Calculated minimum optical phonon frequency and lattice parameter a of crystals of the Cu3Au type

We calculated the minimum optical phonon frequency and lattice parameter a of 11 crystals of the Cu3Au type. The method was PET-OMat-S, and the program was UPET 0.3.1.

```
crystal	min. optical phonon at Γ (cm⁻¹)	a (Å)
ScPd3	127	4.01
CoNi3	202	3.51
Ce3Sn	81	4.80
Hf3Ag	83	4.37
LiAu3	81	4.06
CrIr3	113	3.82
Ti3Rh	112	4.00
ZrZn3	97	4.07
GaFe3	181	3.66
InPt3	94	4.05
Mg3Zr	178	4.46
```

The lattice parameter a and the minimum optical phonon frequency tend to move in opposite ways. A larger lattice parameter a usually comes with a lower minimum optical phonon frequency. InPt3 and Mg3Zr are a counterexample. With 4.46 Å against 4.05 Å, Mg3Zr has the larger lattice parameter a. But its minimum optical phonon frequency is higher: 178 cm⁻¹, against 94 cm⁻¹ for InPt3.